## Calculated volume per atom and density of crystals that contain magnesium

The values of volume per atom and density in this table are calculated, not measured. They come from PBEsol runs in the unnamed plane-wave code for 11 crystals that contain magnesium. The mean atomic mass needs no calculation. The formula fixes it.

| crystal | volume per atom (Å³) | mean atomic mass (u) | density (g/cm³) |
|---|---|---|---|
| MgH2 (fluorite) | 8.81 | 8.77 | 1.65 |
| MgO2 (R-3m) | 10.02 | 18.77 | 3.11 |
| Mg2B (antifluorite) | 15.91 | 19.81 | 2.07 |
| MgO (P4mm) | 9.36 | 20.15 | 3.58 |
| Mg2C (antifluorite) | 13.28 | 20.21 | 2.53 |
| Mg2C (Pn-3m) | 18.53 | 20.21 | 1.81 |
| KMgF3 (Cmmm) | 12.72 | 24.08 | 3.14 |
| MgSi (C2/m) | 17.42 | 26.20 | 2.50 |
| MgS (wurtzite) | 22.54 | 28.18 | 2.08 |
| MgRh (CsCl type) | 14.66 | 63.61 | 7.21 |
| GdMg (CsCl type) | 27.02 | 90.78 | 5.58 |

The largest volume per atom here is 27.02 Å³, for GdMg. The smallest is 8.81 Å³, for MgH2. Crystals with a higher mean atomic mass mostly have a larger volume per atom as well. The tendency has exceptions. Compare KMgF3 with Mg2B. The mean atomic mass of KMgF3 is higher, at 24.08 u versus 19.81 u. Its volume per atom, at 12.72 Å³ versus 15.91 Å³, is smaller all the same.